## Calculated maximum atomic spin moment, distance to the site's neighbours, change in volume per atom and density of states near the Fermi level for point defects in crystals that contain boron

We calculated maximum atomic spin moment, distance to the site's neighbours, change in volume per atom and density of states near the Fermi level for 7 point defects in crystals that contain boron. All values come from PBEsol calculations carried out in VASP 6.6.1.

\begin{tabular}{lrrrrrr}
\hline
crystal & crystal structure & defect & max. spin moment of an atom (μB) & mean distance to neighbours (Å) & change in volume (\%) & DOS within 0.4 eV of the Fermi level (states/eV per atom) \\
\hline
TaFeB & P-62m & P-doped, cell of 27 atoms & 0.00 & 2.2583 & 1.976 & 0.575 \\
Mn2AlB2 & Cmmm & 25\% Mo & 0.57 & 2.2244 & 7.380 & 0.586 \\
Co2B & I4/mcm & O-doped, cell of 24 atoms & 1.14 & 2.1762 & 1.708 & 1.080 \\
FeCoB2 & P2\_1/m & 12.5\% Mn & 1.57 & 2.1285 & 0.295 & 0.692 \\
CoB & Pnma & 25\% Fe & 0.86 & 2.1045 & 0.679 & 0.557 \\
Fe3NiB4 & Pm & 6.25\% C & 0.91 & 1.7243 & -0.383 & 0.656 \\
AlFe2B2 & Cmmm & 25\% N & 1.04 & 1.4710 & 3.620 & 0.625 \\
\hline
\end{tabular}

There is a general tendency for a larger maximum atomic spin moment to go with a higher density of states near the Fermi level. A departure from this pattern is seen for FeCoB2 with 12.5% Mn and O-doped Co2B. Their maximum atomic spin moments are 1.57 μB and 1.14 μB, so FeCoB2 with 12.5% Mn has the larger maximum atomic spin moment, but the densities of states near the Fermi level are 0.692 states/eV per atom and 1.080 states/eV per atom, so the density of states near the Fermi level of FeCoB2 with 12.5% Mn is lower.